Here are the distance to the site's neighbours and maximum gap near the Fermi level of 10 point defects in crystals that contain boron. None of these values is taken from experiment: each comes from my own r2SCAN calculation in VASP.

| crystal | crystal structure | defect | mean distance to neighbours (Å) | max. gap near the Fermi level (eV) |
|---|---|---|---|---|
| In2B3N5 | Imm2 | 20% C | 1.7701 | 1.18 |
| NaCaBO3 | C2/c | 5.56% Cl | 1.9828 | 2.89 |
| BAs | zinc blende | Cd-doped, cell of 54 atoms | 2.3921 | 0.93 |
| AlBP2 | P3m1 | Ge-doped, cell of 36 atoms | 2.4520 | 0.24 |
| NaMgBO3 | C2/c | 16.7% Ge | 1.7474 | 2.22 |
| InBO3 | R-3c | 16.7% N | 1.4554 | 1.58 |
| B3PN2 | Cmc2_1 | 5.56% Si | 1.8126 | 1.83 |
| B3AsP2 | Pmm2 | Be-doped, cell of 24 atoms | 2.0827 | 1.13 |
| BP | wurtzite | Cl-doped, cell of 72 atoms | 2.2587 | 0.48 |
| Al4GaB3P8 | Cm | 6.25% Si | 2.2386 | 0.90 |

The distance to the site's neighbours and the maximum gap near the Fermi level tend to move in opposite directions: where the distance to the site's neighbours is larger, the maximum gap near the Fermi level is mostly smaller. The tendency does not hold for NaCaBO3 with 5.56% Cl and InBO3 with 16.7% N: although the distance to the site's neighbours of NaCaBO3 with 5.56% Cl (1.9828 Å) is larger than that of InBO3 with 16.7% N (1.4554 Å), the maximum gap near the Fermi level of NaCaBO3 with 5.56% Cl (2.89 eV) is larger than that of InBO3 with 16.7% N (1.58 eV). Averaged over the 3 crystals that contain oxygen, the maximum gap near the Fermi level is 2.23 eV. The remaining crystals average 0.96 eV. I find the largest maximum gap near the Fermi level for NaCaBO3 with 5.56% Cl (2.89 eV) and the smallest for Ge-doped AlBP2 (0.24 eV).